Table: mean nearest-neighbour distance, maximum zone-centre phonon frequency without LO shift and formation energy for crystals that contain aluminium

We ran HSE06 calculations in the unnamed code on 10 crystals that contain aluminium and collected their mean nearest-neighbour distance, maximum zone-centre phonon frequency without LO shift and formation energy in the table below. Unlike the other columns, the mean atomic mass is simply worked out from the formula.

```
crystal	structure	mean nearest-neighbour distance (Å)	mean atomic mass (u)	max. phonon at Γ, no LO shift (cm⁻¹)	formation energy (eV/atom)
AlGaIn2Te4	I-42m	2.8272	104.6	319.02	-0.4268
Al2CuAsTe2	I-4m2	2.5344	74.6	374.11	-0.5334
LiAlCd2Se4	I-42m	2.4858	71.8	356.68	-1.0018
Al3Pt	Cu3Au type	2.7632	69.0	347.47	-0.5285
Al3InSe4	Pm-3m	2.7784	64.0	184.19	-0.4119
Al2TeSeS	Cc	2.3723	58.5	462.27	-0.9464
Al2NiAg	Heusler	2.6253	55.1	274.66	-0.2866
Al5Ag	C2/m	2.8531	40.5	306.00	0.0239
AlCu2BS4	I-4	2.0744	36.6	638.98	-0.7169
TiAl3	Cu3Au type	2.7978	32.2	353.89	-0.4065
```

Of all the entries, AlCu2BS4 has the highest maximum zone-centre phonon frequency without LO shift, at 638.98 cm⁻¹, and Al3InSe4 has the lowest, at 184.19 cm⁻¹. Crystals with a higher maximum zone-centre phonon frequency without LO shift tend to have a lower formation energy, though this is a tendency and not a strict rule. An exception to watch for is Al5Ag. Its maximum zone-centre phonon frequency without LO shift of 306.00 cm⁻¹ is above the 184.19 cm⁻¹ of Al3InSe4, and still its formation energy (0.0239 eV/atom) is higher than that of Al3InSe4 (-0.4119 eV/atom). Although LiAlCd2Se4 and TiAl3 are close in maximum zone-centre phonon frequency without LO shift (356.68 cm⁻¹ and 353.89 cm⁻¹), they are well apart in formation energy (-1.0018 eV/atom and -0.4065 eV/atom).